### Results for crystals of space group Amm2 that contain germanium: maximum zone-centre phonon frequency without LO shift, bulk modulus and Poisson's ratio

We calculated the maximum zone-centre phonon frequency without LO shift, bulk modulus and Poisson's ratio of 12 crystals of space group Amm2 that contain germanium with MACE-MPA-0, using MACE 0.3.16, and collected the results in this table. The mean atomic mass is taken from the formula rather than from the calculations.

| crystal | max. phonon at Γ, no LO shift (cm⁻¹) | bulk modulus (GPa) | mean atomic mass (u) | Poisson's ratio |
|---|---|---|---|---|
| W2Mo2Si5Ge3 | 380.1 | 225 | 76 | 0.2054 |
| TaWSi2Ge2 | 289.2 | 191 | 94 | 0.2184 |
| GePN3 | 1001.2 | 173 | 29 | 0.2471 |
| Zr3CoPd2Ge3 | 237.0 | 151 | 85 | 0.2901 |
| Cu4Hg2GeSnTe8 | 185.5 | 42 | 117 | 0.3312 |
| Co3PtSi2Ge2 | 309.0 | 152 | 72 | 0.3472 |
| LiNi3Cu3Ge | 416.8 | 126 | 56 | 0.3489 |
| NiPt5SiGe3 | 350.0 | 169 | 128 | 0.3564 |
| ZrNbGe2O6 | 647.8 | 80 | 43 | 0.3593 |
| NiPdGe | 274.7 | 152 | 79 | 0.3722 |
| NiPd5Ge3 | 244.9 | 149 | 90 | 0.3783 |
| PdPt5Ge3 | 235.8 | 186 | 144 | 0.4182 |

Crystals with a higher mean atomic mass tend to have a lower maximum zone-centre phonon frequency without LO shift. Not every pair fits. The mean atomic mass of NiPt5SiGe3 is higher than that of Zr3CoPd2Ge3 (128 u against 85 u), and still the maximum zone-centre phonon frequency without LO shift of NiPt5SiGe3 is higher (350.0 cm⁻¹ against 237.0 cm⁻¹). Calculations like these don't show whether all of these crystals can actually be made, and some of them exist only on paper.